The table lists the calculated elastic constant C33, volume per atom, density and elastic constant C12 of 15 crystals that contain hafnium, obtained with SevenNet-l3i5 in SevenNet.

| crystal | structure | C33 (GPa) | volume per atom (Å³) | density (g/cm³) | C12 (GPa) |
|---|---|---|---|---|---|
| Zr2Hf2TiS10 | R-3m | 85 | 18.8 | 5.352 | 102.15 |
| Hf4Al2CN | P-3m1 | 227 | 16.5 | 10.007 | 104.58 |
| Sr2HfPbO6 | P4/mmm | 258 | 14.9 | 7.309 | 68.19 |
| ZrHfGe2O6 | P4/mmm | 316 | 14.0 | 6.078 | 164.30 |
| Ba2HfMnO6 | P4/mmm | 258 | 13.8 | 7.275 | 92.70 |
| Hf2Ti6C5 | R-3m | 275 | 13.1 | 6.845 | 106.23 |
| HfGeN2 | R-3m | 177 | 13.1 | 8.824 | 157.22 |
| Mg2HfTiO6 | P4/mmm | 343 | 12.4 | 4.964 | 165.17 |
| Zr2HfCN2 | P3m1 | 383 | 12.4 | 8.955 | 168.85 |
| HfMnO3 | R3c | 220 | 12.3 | 7.571 | 137.71 |
| Hf3Nb3Al6C10 | P-3m1 | 330 | 11.7 | 7.100 | 148.54 |
| HfWCN | P4/mmm | 693 | 11.4 | 14.132 | 259.80 |
| Zr4HfO10 | I4/m | 473 | 11.3 | 6.900 | 158.28 |
| HfMo2C3 | P-3m1 | 402 | 11.1 | 10.151 | 224.82 |
| ZrHfNbAlO8 | I-4 | 300 | 10.9 | 6.574 | 184.71 |

As a tendency, a higher elastic constant C12 is found together with a higher elastic constant C33. One exception is Zr4HfO10, whose elastic constant C33 (473 GPa) is higher than that of ZrHfNbAlO8 (300 GPa) while its elastic constant C12 (158.28 GPa) is lower than that of ZrHfNbAlO8 (184.71 GPa). HfWCN has the highest elastic constant C33 in the table (693 GPa), and Zr2Hf2TiS10 has the lowest elastic constant C33 (85 GPa).